**Calculated band gap and lattice parameter a of crystals of space group P-31m that contain oxygen**

This memo covers 6 crystals of space group P-31m that contain oxygen. Their band gap and lattice parameter a were calculated with SIESTA 5.4.2 using RPBE, and the results are tabulated below. Unlike the other columns, the mean atomic mass is fixed by the formula and not calculated.

| crystal | band gap (eV) | mean atomic mass (u) | a (Å) |
|---|---|---|---|
| NiAs2O6 | 1.034 | 33.84 | 4.93 |
| CdAs2O6 | 1.447 | 39.81 | 5.01 |
| PbAs2O6 | 1.925 | 50.34 | 5.07 |
| SrSb2O6 | 2.388 | 47.46 | 5.45 |
| MnAs2O6 | 0.569 | 33.42 | 4.96 |
| SrAs2O6 | 2.806 | 37.05 | 5.04 |

Crystals whose mean atomic mass is higher mostly show a larger lattice parameter a as well. This does not hold for every pair. NiAs2O6 has the higher mean atomic mass (33.84 u against 33.42 u for MnAs2O6), yet its lattice parameter a is smaller: 4.93 Å against 4.96 Å. SrSb2O6 shows the largest lattice parameter a in the table, at 5.45 Å, whilst NiAs2O6 shows the smallest, at 4.93 Å.

Band gaps calculated with RPBE are usually smaller than measured ones.